**Table of band gap and volume per atom: crystals of space group P2_1**

Below are band gap and volume per atom for 8 crystals of space group P2_1. The values come from PBE calculations run in GPAW. Densities calculated with PBE are usually slightly too low, because the volumes are slightly too large.

```
crystal	band gap (eV)	volume per atom (Å³)
ZnTl2Br4	3.521	36.44
Re2SiGe	0.000	14.42
Fe2SiGe	0.000	12.01
Hf2S3O	1.306	19.14
CaSnF4	3.794	17.96
CoPdGe2	0.000	14.64
LiAgGeS3	1.456	21.94
Co2SiGe	0.000	11.71
```

Mean band gap: 0.291 eV for the 5 crystals that contain germanium, 2.874 eV for the others. Crystals with a larger band gap mostly have a larger volume per atom as well. Against the trend, CaSnF4 has a larger band gap than LiAgGeS3, 3.794 eV against 1.456 eV, and a volume per atom that is smaller, 17.96 Å³ against 21.94 Å³.